**Lattice parameter c, maximum zone-centre phonon frequency without LO shift and effective electron mass across crystals of space group Imm2 that contain phosphorus**

For 7 crystals of space group Imm2 that contain phosphorus the lattice parameter c, maximum zone-centre phonon frequency without LO shift and effective electron mass were computed with GFN1-xTB, using tblite, and the results are listed below.

| crystal | c (Å) | max. phonon at Γ, no LO shift (cm⁻¹) | electron mass (mₑ) |
|---|---|---|---|
| B3As2P | 4.6614 | 737 | 0.374 |
| B3AsP2 | 4.6149 | 762 | 0.419 |
| B3PN2 | 3.9399 | 982 | 0.647 |
| B5P3N2 | 4.2085 | 920 | 0.720 |
| AlB3PN3 | 5.0525 | 1148 | 0.862 |
| B3P2N | 4.2578 | 914 | 1.142 |
| GaB3P2N2 | 5.1629 | 1209 | 1.216 |

At the top end of the effective electron mass column sits GaB3P2N2 with 1.216 mₑ. At the bottom end sits B3As2P with 0.374 mₑ. On the whole, the maximum zone-centre phonon frequency without LO shift rises along with the effective electron mass: where the effective electron mass is larger, the maximum zone-centre phonon frequency without LO shift is usually higher too. B3P2N and B3PN2 are a case where the trend breaks. Although B3P2N has the larger effective electron mass, at 1.142 mₑ versus 0.647 mₑ, its maximum zone-centre phonon frequency without LO shift is lower, at 914 cm⁻¹ versus 982 cm⁻¹.